This table gives calculated values of change in volume per atom and distance to the site's neighbours for 10 point defects in crystals that contain indium. The calculations were done with r2SCAN in VASP 6.6.1.

| crystal | crystal structure | defect | change in volume (%) | mean distance to neighbours (Å) |
|---|---|---|---|---|
| InCuSe2 | I-42d | Rh-doped, cell of 32 atoms | −2.3 | 2.427 |
| GaIn5N6 | P31m | Pb-doped, cell of 36 atoms | 1.3 | 2.274 |
| Sc3InB | Pm-3m | Ga-doped, cell of 35 atoms | 3.1 | 2.552 |
| InAs | zinc blende | S-doped, cell of 32 atoms | 0.6 | 2.677 |
| AlInAsP | P3m1 | Sn-doped, cell of 36 atoms | 1.5 | 2.662 |
| Ga2In2As3P | R3m | Sn-doped, cell of 32 atoms | 1.0 | 2.599 |
| GaInSb2 | P3m1 | Zn-doped, cell of 36 atoms | −1.9 | 2.624 |
| AlIn3O6 | R3 | Cd-doped, cell of 40 atoms | 0.5 | 2.296 |
| Y2Sc5InN8 | C222 | 10% Ti | −1.3 | 2.202 |
| AlInCu2O4 | C2/m | 12.5% Cl | 5.9 | 2.539 |

The distance to the site's neighbours ranges from 2.202 Å for Y2Sc5InN8 with 10% Ti up to 2.677 Å for S-doped InAs. If you compare the change in volume per atom with the distance to the site's neighbours, you will not find any clear pattern here.